Calculated formation energy, density and mean nearest-neighbour distance for crystals of space group Pnma

The table below lists the formation energy, density and mean nearest-neighbour distance of 16 crystals of space group Pnma, calculated with MACE-MPA-0 in MACE.

```
crystal  formation energy (eV/atom)  density (g/cm³)  mean nearest-neighbour distance (Å)
ZrGe                        −0.8220            7.194                                2.699
PtSi                        −0.6915           12.208                                2.428
CoWSi                       −0.4355           12.209                                2.331
LaScO3                      −3.6946            5.690                                2.169
SrZnO2                      −2.2171            5.378                                2.140
TaGe2                       −0.1696           10.684                                2.647
MnCo2B                      −0.2434            7.899                                2.078
Co2NiB                      −0.1920            8.281                                2.035
LaTeBr                      −1.8822            6.260                                3.185
MnNiSi                      −0.5179            6.520                                2.333
HfVC                        −0.4677            9.706                                2.103
NaSbO3                      −1.7173            5.463                                2.065
TiCoSi                      −0.8463            5.692                                2.402
WP                          −0.4197           12.210                                2.504
In2O3                       −1.5282            7.359                                2.152
TaNiB2                      −0.6465           11.417                                2.002
```

Knowing the mean nearest-neighbour distance of a crystal in this table tells us little about its density. Although the mean nearest-neighbour distance of SrZnO2 (2.140 Å) is almost equal to that of HfVC (2.103 Å), their densities differ clearly, at 5.378 g/cm³ and 9.706 g/cm³. The mean nearest-neighbour distance ranges from 2.002 Å for TaNiB2 to 3.185 Å for LaTeBr.